Using VASP with PBE, we computed the volume per atom and band gap of 8 crystals that contain sodium. The results are listed in the table.

| crystal | structure | volume per atom (Å³) | band gap (eV) |
|---|---|---|---|
| KNaBr3 | R-3c | 33.5 | 0.0 |
| KNa3Se2 | C2/m | 30.2 | 1.5 |
| BaNaGa3P4 | P-43m | 26.8 | 0.0 |
| Na2In2SeO3 | Imm2 | 17.1 | 0.3 |
| RbNaTa4O12 | F-43m | 16.4 | 0.0 |
| Na2LaLuO4 | I-4m2 | 14.7 | 3.5 |
| NaLiTaNbO6 | C2 | 13.4 | 3.9 |
| NaTaO3 | R-3 | 13.4 | 4.7 |

The mean volume per atom was 15.0 Å³ for the 5 crystals that contain oxygen and 30.2 Å³ for the remaining ones. Crystals with a larger band gap tended to have a smaller volume per atom. This did not hold for KNa3Se2 and RbNaTa4O12. The band gap of KNa3Se2 was larger, 1.5 eV against 0.0 eV, yet its volume per atom was larger, 30.2 Å³ against 16.4 Å³.